For 15 crystals of space group P-4m2, the density and volume per atom were calculated with PET-MAD-S 1.6, using UPET 0.3.1, and are summarised in the table. The mean atomic mass follows directly from the formula of each crystal and is not a calculated result.

\begin{tabular}{lrrr}
\hline
crystal & density (g/cm³) & volume per atom (Å³) & mean atomic mass (u) \\
\hline
ReW7 & 19.102 & 16.0 & 184 \\
W7Mo & 17.795 & 16.1 & 173 \\
Hf2In3Au3 & 13.656 & 19.6 & 162 \\
Ba2Hf2N3F3 & 7.835 & 15.5 & 73 \\
Ca2Sn3Pb3 & 7.746 & 28.3 & 132 \\
CdHg3Te4 & 7.169 & 35.5 & 153 \\
LaNbO4 & 6.567 & 12.5 & 49 \\
AlIn5N6 & 6.495 & 14.6 & 57 \\
Cu2AsF & 6.025 & 15.2 & 55 \\
SiGeSn2C4 & 5.953 & 13.5 & 48 \\
Sr3Zr3In2N2 & 5.809 & 22.7 & 79 \\
ZrTiSe4 & 5.418 & 23.2 & 76 \\
Al3Cu3N2F6 & 4.761 & 10.3 & 30 \\
Al3BSb4 & 4.543 & 26.4 & 72 \\
Ba2HCl2F & 4.328 & 23.4 & 61 \\
\hline
\end{tabular}

Crystals with a higher density tend to have a higher mean atomic mass as well, though not without exceptions. One departure from this is found for LaNbO4 compared with ZrTiSe4. The density is higher for LaNbO4 (6.567 g/cm³ against 5.418 g/cm³), but the mean atomic mass is lower (49 u against 76 u). The volume per atom is 23.2 Å³ for ZrTiSe4 and 12.5 Å³ for LaNbO4. This difference is why ZrTiSe4 is less dense although its atoms are heavier: density is mean atomic mass divided by volume per atom.